Mean nearest-neighbour distance and elastic constant C11 for a set of crystals of space group R-3m

The table lists mean nearest-neighbour distance and elastic constant C11 for 15 crystals of space group R-3m, calculated with SevenNet-l3i5+D3(BJ) in SevenNet 0.13.0.

```
crystal    mean nearest-neighbour distance (Å)  C11 (GPa)
NaBiSe2                                   2.95      71.51
Bi8Se9                                    2.93      64.57
Bi2Se3                                    2.91      69.45
NaSbSe2                                   2.90      73.99
Bi2S3                                     2.78      77.06
NaAsSe2                                   2.78      87.91
In2S3                                     2.58     104.64
SrZn3O4                                   2.22     198.22
Sc4AlN5                                   2.18     386.27
LiAsO2                                    2.18     195.93
ScAuO2                                    2.08     176.70
LiScO2                                    1.86     220.79
Ba2HgB2O6                                 1.74     157.57
KN3                                       1.61      31.05
NaN3                                      1.51      39.70
```

Sorting the entries by elastic constant C11 does not produce any clear trend in mean nearest-neighbour distance. The mean nearest-neighbour distance increases steadily through the series NaAsSe2 2.78 Å, NaSbSe2 2.90 Å, NaBiSe2 2.95 Å, in which one element is replaced by the next heavier member of its group.